A table of films with (010) faces with electron affinity, mean nearest-neighbour distance and ionisation energy

The electron affinity, mean nearest-neighbour distance and ionisation energy below are computed values. We got them with PBE in VASP, for 13 films with (010) faces.

```json
[
  {"crystal": "GeSnO4(010)", "crystal structure": "P2_1/c", "film": "5.0 Å", "electron affinity (eV)": 6.3, "mean nearest-neighbour distance (Å)": 1.86, "ionisation energy (eV)": 7.60},
  {"crystal": "HfSiO4(010)", "crystal structure": "Cmmm", "film": "9.8 Å", "electron affinity (eV)": 5.7, "mean nearest-neighbour distance (Å)": 1.87, "ionisation energy (eV)": 6.79},
  {"crystal": "In2O3(010)", "crystal structure": "Pbcn", "film": "5.6 Å", "electron affinity (eV)": 5.7, "mean nearest-neighbour distance (Å)": 2.11, "ionisation energy (eV)": 6.26},
  {"crystal": "Ta2O5(010)", "crystal structure": "Cmmm", "film": "13.1 Å", "electron affinity (eV)": 4.6, "mean nearest-neighbour distance (Å)": 1.94, "ionisation energy (eV)": 5.60},
  {"crystal": "Sb4Te3S3(010)", "crystal structure": "C2/m", "film": "6.1 Å", "electron affinity (eV)": 4.6, "mean nearest-neighbour distance (Å)": 2.61, "ionisation energy (eV)": 4.70},
  {"crystal": "Ge2Sn2Te3Se(010)", "crystal structure": "Cm", "film": "10.8 Å", "electron affinity (eV)": 4.1, "mean nearest-neighbour distance (Å)": 2.76, "ionisation energy (eV)": 4.68},
  {"crystal": "TaNbO5(010)", "crystal structure": "P2_1/m", "film": "7.7 Å", "electron affinity (eV)": 4.0, "mean nearest-neighbour distance (Å)": 1.87, "ionisation energy (eV)": 6.51},
  {"crystal": "SnPb2SeS2(010)", "crystal structure": "Cm", "film": "6.4 Å", "electron affinity (eV)": 3.8, "mean nearest-neighbour distance (Å)": 2.66, "ionisation energy (eV)": 4.48},
  {"crystal": "GaAl3N4(010)", "crystal structure": "Cm", "film": "4.7 Å", "electron affinity (eV)": 3.7, "mean nearest-neighbour distance (Å)": 1.84, "ionisation energy (eV)": 5.40},
  {"crystal": "BaSeS(010)", "crystal structure": "Cc", "film": "9.9 Å", "electron affinity (eV)": 3.1, "mean nearest-neighbour distance (Å)": 2.56, "ionisation energy (eV)": 4.37},
  {"crystal": "Sr2CuO3(010)", "crystal structure": "Immm", "film": "8.0 Å", "electron affinity (eV)": 3.0, "mean nearest-neighbour distance (Å)": 2.12, "ionisation energy (eV)": 3.60},
  {"crystal": "ScInN2(010)", "crystal structure": "Pmmn", "film": "9.2 Å", "electron affinity (eV)": 2.9, "mean nearest-neighbour distance (Å)": 2.25, "ionisation energy (eV)": 4.15},
  {"crystal": "HfO2(010)", "crystal structure": "P2_1/c", "film": "7.8 Å", "electron affinity (eV)": 1.9, "mean nearest-neighbour distance (Å)": 2.01, "ionisation energy (eV)": 3.78}
]
```

The electron affinity runs from 1.9 eV for HfO2(010) up to 6.3 eV for GeSnO4(010). Now compare the ionisation energy with the electron affinity. A higher ionisation energy mostly comes with a larger electron affinity. But look at TaNbO5(010) and Sb4Te3S3(010). TaNbO5(010) has the higher ionisation energy, 6.51 eV against 4.70 eV. Yet its electron affinity is smaller: 4.0 eV against 4.6 eV. Here's another one. GaAl3N4(010) has the higher ionisation energy, 5.40 eV against 4.68 eV for Ge2Sn2Te3Se(010). But its electron affinity is smaller: 3.7 eV against 4.1 eV.